## Calculated Young's modulus, bulk modulus and elastic constant C44 for crystals of space group P4/m

The table below lists the calculated Young's modulus, bulk modulus and elastic constant C44 of 9 crystals of space group P4/m. All values were obtained with PBEsol in the unnamed plane-wave code.

| crystal | Young's modulus (GPa) | bulk modulus (GPa) | C44 (GPa) |
|---|---|---|---|
| Li2WSiO6 | 331.6 | 188 | 114 |
| Ta2Al3 | 211.3 | 154 | 114 |
| Li2TaNbO6 | 253.1 | 155 | 69 |
| Li2TiWO6 | 258.2 | 158 | 76 |
| Ta2In3 | 123.3 | 127 | 63 |
| Li2WPbO6 | 154.8 | 131 | 38 |
| Ti4NbRu5 | 290.0 | 239 | 94 |
| Li2NbSbO6 | 244.2 | 154 | 71 |
| ReMoS6 | 147.3 | 125 | 24 |

Of all the entries, Ti4NbRu5 shows the highest bulk modulus and ReMoS6 the lowest: 239 GPa against 125 GPa. Read row by row, the table suggests that the Young's modulus mostly follows the bulk modulus upward.

The trend fails for Ta2In3 against ReMoS6: Ta2In3 leads in bulk modulus (127 GPa against 125 GPa), but its Young's modulus is lower (123.3 GPa against 147.3 GPa). For the 3 members of the table that contain niobium, the mean bulk modulus comes to 183 GPa. The other crystals reach a mean of 147 GPa.